### Point defects in crystals that contain silicon compared by distance to the site's neighbours and change in volume per atom

We take 14 point defects in crystals that contain silicon and compare their distance to the site's neighbours and change in volume per atom, calculated with PET-MAD-S 1.6 using UPET 0.3.1.

```
crystal      crystal structure                                                                defect  mean distance to neighbours (Å)  change in volume (%)
TaV2MoSi4                 Pmm2                                                              12.5% Zr                           2.8341                   2.5
SiGeSn2                   Pmm2                                                                25% Sb                           2.7498                   3.5
Mo3Si                    Fm-3m                                            Al-doped, cell of 32 atoms                           2.7087                   0.7
Pt4Si3Ge                    Pm                                                              8.33% Zn                           2.6873                  −0.1
Zr3HfSi4S4                I4mm                                                                25% As                           2.6754                   1.1
SiGe                     I-4m2                                            In-doped, cell of 30 atoms                           2.5658                   2.0
Ir2Si3                   P-3m1                                            Ga-doped, cell of 30 atoms                           2.5521                   0.4
AlIr2Si2                 P-3m1                                                                25% Cu                           2.5449                  −0.1
LaPt2SiGe               P4/nmm                                                                25% Ir                           2.5356                  −1.5
Si2Ge3                      Cm                                            As-doped, cell of 30 atoms                           2.4715                   0.3
Si3Ge2Sn2C3               P3m1                                                              16.7% Al                           2.3687                   0.2
Si                        R-3m      C-doped, +1% biaxial strain in the (111) plane, cell of 32 atoms                           2.0171                  −1.9
Si4SnC5                   P3m1                                                                 20% N                           1.9253                  −1.8
ZnSiN2                     R3m  Al-doped, −1.6% biaxial strain in the (0001) plane, cell of 28 atoms                           1.7915                   0.1
```

The largest change in volume per atom belongs to SiGeSn2 with 25% Sb, at 3.5 %, and the smallest change in volume per atom to C-doped Si, at −1.9 %. Crystals with a larger change in volume per atom tend to have a larger distance to the site's neighbours as well, though not in every case. Compare As-doped Si2Ge3 and Pt4Si3Ge with 8.33% Zn. The change in volume per atom of As-doped Si2Ge3 is larger (0.3 % against −0.1 %), but its distance to the site's neighbours is smaller (2.4715 Å against 2.6873 Å).